Below are calculated band gap and formation energy for 19 crystals of space group Pmmn that contain oxygen. The values come from PBEsol calculations run in VASP. No calculation is involved in the mean atomic mass. It is fixed by the formula.

```json
[
  {"crystal": "Ag2GeO3", "band gap (eV)": 0.0, "formation energy (eV/atom)": -0.829, "mean atomic mass (u)": 56.06},
  {"crystal": "ZnCuO2", "band gap (eV)": 0.0, "formation energy (eV/atom)": -0.888, "mean atomic mass (u)": 40.23},
  {"crystal": "MgCu2O3", "band gap (eV)": 0.0, "formation energy (eV/atom)": -1.319, "mean atomic mass (u)": 33.23},
  {"crystal": "Ag2SiO3", "band gap (eV)": 0.0, "formation energy (eV/atom)": -1.335, "mean atomic mass (u)": 48.64},
  {"crystal": "MgSnO2", "band gap (eV)": 1.6, "formation energy (eV/atom)": -1.781, "mean atomic mass (u)": 43.75},
  {"crystal": "SnPbOF2", "band gap (eV)": 2.0, "formation energy (eV/atom)": -1.890, "mean atomic mass (u)": 75.98},
  {"crystal": "SiGeSn2O8", "band gap (eV)": 1.6, "formation energy (eV/atom)": -1.954, "mean atomic mass (u)": 38.84},
  {"crystal": "LiV2O5", "band gap (eV)": 0.0, "formation energy (eV/atom)": -2.397, "mean atomic mass (u)": 23.60},
  {"crystal": "RbV2O5", "band gap (eV)": 0.3, "formation energy (eV/atom)": -2.433, "mean atomic mass (u)": 33.42},
  {"crystal": "Li2VAlO4", "band gap (eV)": 0.0, "formation energy (eV/atom)": -2.438, "mean atomic mass (u)": 19.48},
  {"crystal": "KV2O5", "band gap (eV)": 0.2, "formation energy (eV/atom)": -2.439, "mean atomic mass (u)": 27.62},
  {"crystal": "Ta3CuO8", "band gap (eV)": 0.4, "formation energy (eV/atom)": -2.479, "mean atomic mass (u)": 61.20},
  {"crystal": "Ta3AgO8", "band gap (eV)": 1.5, "formation energy (eV/atom)": -2.506, "mean atomic mass (u)": 64.89},
  {"crystal": "HfSnO4", "band gap (eV)": 1.9, "formation energy (eV/atom)": -2.636, "mean atomic mass (u)": 60.20},
  {"crystal": "Mg2Zn2OF6", "band gap (eV)": 3.7, "formation energy (eV/atom)": -2.744, "mean atomic mass (u)": 28.12},
  {"crystal": "KTa3O8", "band gap (eV)": 3.1, "formation energy (eV/atom)": -2.824, "mean atomic mass (u)": 59.16},
  {"crystal": "CaMgO2", "band gap (eV)": 4.3, "formation energy (eV/atom)": -2.863, "mean atomic mass (u)": 24.10},
  {"crystal": "Hf2SiSnO8", "band gap (eV)": 2.7, "formation energy (eV/atom)": -2.866, "mean atomic mass (u)": 52.65},
  {"crystal": "ZrHfO4", "band gap (eV)": 4.2, "formation energy (eV/atom)": -3.592, "mean atomic mass (u)": 55.62}
]
```

Averaged over the 3 crystals that contain hafnium, the band gap is 2.9 eV, against 1.2 eV for the rest. Where the formation energy is higher, the band gap is usually smaller. The trend does not hold for MgSnO2 compared with Li2VAlO4. With a formation energy of −1.781 eV/atom against −2.438 eV/atom, MgSnO2 still has the larger band gap, 1.6 eV against 0.0 eV. SnPbOF2 and KV2O5 also depart from the trend. The formation energy of SnPbOF2 is higher, −1.890 eV/atom compared with −2.439 eV/atom, but its band gap of 2.0 eV is larger than the 0.2 eV of KV2O5.